The table lists 17 films with (010) faces together with their work function and mean nearest-neighbour distance. All values were calculated with PBE in VASP.

| crystal | crystal structure | film | work function (eV) | mean nearest-neighbour distance (Å) |
|---|---|---|---|---|
| Ni2Ge(010) | Pnma | 7.7 Å | 4.8 | 2.386 |
| TaNbAsP(010) | Pc | 9.6 Å | 4.1 | 2.519 |
| CoNiGe2(010) | Pmc2_1 | 11.9 Å | 4.4 | 2.331 |
| Y2GaSn2As(010) | Amm2 | 6.6 Å | 3.8 | 3.023 |
| PdPtSi2(010) | P2_1/m | 7.1 Å | 4.8 | 2.399 |
| Hf3W3Se2O10(010) | – | 10 Å, Se at the surface | 4.1 | 2.074 |
| Co3NiCu(010) | Imm2 | 5.3 Å | 4.7 | 2.432 |
| CoAgSi2(010) | Pmn2_1 | 19.5 Å | 5.0 | 2.356 |
| WMoC(010) | P2_12_12 | 7.8 Å | 3.8 | 2.091 |
| TiMo(010) | Cmmm | 11.7 Å | 4.6 | 2.678 |
| Nb2AsP(010) | Imm2 | 6.9 Å | 4.6 | 2.515 |
| GaNi2As(010) | Pmc2_1 | 17.4 Å | 4.6 | 2.347 |
| Ga3SbP2(010) | Imm2 | 6.1 Å | 4.7 | 2.429 |
| BeAl2Ni3(010) | Cmmm | 12.0 Å | 4.6 | 2.351 |
| NbVP2(010) | Imm2 | 4.9 Å | 4.6 | 2.391 |
| PdSi(010) | Pnma | 5.2 Å | 4.6 | 2.409 |
| Ru2AsP(010) | Pmc2_1 | 13.0 Å | 4.2 | 2.293 |

Put the mean nearest-neighbour distance column next to the work function column and no pattern appears. In this set there is no clear link between them.